## Computed density of states near the Fermi level, defect formation energy and maximum shift of a host atom of point defects in crystals that contain silver

Here you will find calculated values of the density of states near the Fermi level, defect formation energy and maximum shift of a host atom for 8 point defects in crystals that contain silver. The calculations were done with PBE in the unnamed plane-wave code.

| crystal | crystal structure | defect | DOS within 0.4 eV of the Fermi level (states/eV per atom) | defect formation energy (eV) | max. shift of a host atom (Å) |
|---|---|---|---|---|---|
| CaAg4Bi2 | R-3m | Bi interstitial, cell of 29 atoms | 0.25 | 1.49 | 2.00 |
| TaAgS3 | Cmcm | S vacancy (10-fold site), cell of 29 atoms | 0.24 | 1.69 | 1.37 |
| Li2In2Ag | R3m | Li vacancy (8-fold site), cell of 34 atoms | 0.25 | 0.51 | 0.36 |
| Ag2O | CdI2 type | O vacancy, cell of 26 atoms | 0.43 | -0.50 | 0.13 |
| AlAg | Pmmn | Ag vacancy, −1.2% biaxial strain in the (010) plane, cell of 31 atoms | 0.28 | 0.67 | 0.11 |
| Mg2ZnAg | Heusler | Mg-on-Zn antisite, cell of 32 atoms | 0.28 | 0.23 | 0.09 |
| CuAg2Mo2 | I4mm | Ag-on-Cu antisite, cell of 25 atoms | 0.75 | 0.51 | 0.07 |
| LiAg | P3m1 | Li vacancy (site 1 of 2), cell of 35 atoms | 0.32 | 0.52 | 0.06 |

- Crystals with a higher density of states near the Fermi level mostly have a smaller maximum shift of a host atom, though not in every case.
- Compare the O vacancy in Ag2O with the Mg-on-Zn antisite in Mg2ZnAg. Although the O vacancy in Ag2O has the higher density of states near the Fermi level (0.43 states/eV per atom, against 0.28 states/eV per atom for the Mg-on-Zn antisite in Mg2ZnAg), its maximum shift of a host atom of 0.13 Å is larger than the 0.09 Å of the Mg-on-Zn antisite in Mg2ZnAg.
- The Ag-on-Cu antisite in CuAg2Mo2 has the highest density of states near the Fermi level in this set, 0.75 states/eV per atom, while the S vacancy in TaAgS3 has the lowest, 0.24 states/eV per atom.

For all defects, the charge is zero and the energy is based on exchanging atoms with the pure elements.